The 8 crystals of space group Pnnm that contain selenium in this table are compared by density and lattice parameter a. The calculations used PET-OMat-S and were run in UPET.

```
crystal  density (g/cm³)  a (Å)
CuSe2              6.171  5.036
AuSe2              7.209  5.139
PdSe2              6.920  5.163
RuSe2              7.660  4.926
InSe               5.547  5.028
AlSe               3.222  5.943
CoSe2              6.934  4.873
GaSe               4.511  5.942
```

Crystals with a larger lattice parameter a tend to have a lower density. AuSe2 and InSe run against this tendency. Although the lattice parameter a of AuSe2 is larger, 5.139 Å as against 5.028 Å, its density (7.209 g/cm³) is higher than that of InSe (5.547 g/cm³).